Computed electron affinity, surface energy, ionisation energy and band gap for a set of films that contain titanium

The table below lists the electron affinity, surface energy, ionisation energy and band gap of 10 films that contain titanium. All values were calculated with LDA in Quantum ESPRESSO 7.5.

| crystal | crystal structure | film | electron affinity (eV) | surface energy (J/m²) | ionisation energy (eV) | band gap (eV) |
|---|---|---|---|---|---|---|
| SrTiO3(100) | I4/mcm | 5.4 Å | 2.6 | 1.21 | 5.842 | 3.3 |
| Sc2TiSiO7(010) | Cm | 8.6 Å | 2.8 | 1.46 | 6.676 | 3.9 |
| Sr2HfTiO6(100) | I4/m | 11.1 Å | 3.5 | 1.37 | 6.565 | 3.1 |
| MgTi2O5(001) | Cmcm | 9.9 Å | 4.1 | 1.55 | 6.362 | 2.3 |
| HfTiO4(100) | I-4m2 | 7.7 Å | 4.1 | 0.94 | 7.130 | 3.1 |
| TiZnMoO6(010) | Cm | 3.7 Å | 4.8 | 0.68 | 7.599 | 2.8 |
| ZrTiO4(100) | P2_1 | 4.8 Å | 4.8 | 1.47 | 7.600 | 2.8 |
| Hf3TiO8(001) | Immm | 10.0 Å | 5.6 | 1.30 | 7.130 | 1.6 |
| TiO2(110) | rutile | 9.6 Å | 6.3 | 1.07 | 7.720 | 1.5 |
| TiSiO4(010) | Cmmm | 6.2 Å | 6.6 | 1.07 | 8.036 | 1.4 |

For TiSiO4(010), the ionisation energy is highest in the table, at 8.036 eV. For SrTiO3(100), it is lowest, at 5.842 eV. A larger electron affinity mostly goes with a higher ionisation energy in this table, but not in every case. An exception to this tendency is formed by MgTi2O5(001) and Sc2TiSiO7(010). The electron affinity of MgTi2O5(001) is larger (4.1 eV against 2.8 eV), yet its ionisation energy (6.362 eV) is lower than that of Sc2TiSiO7(010) (6.676 eV).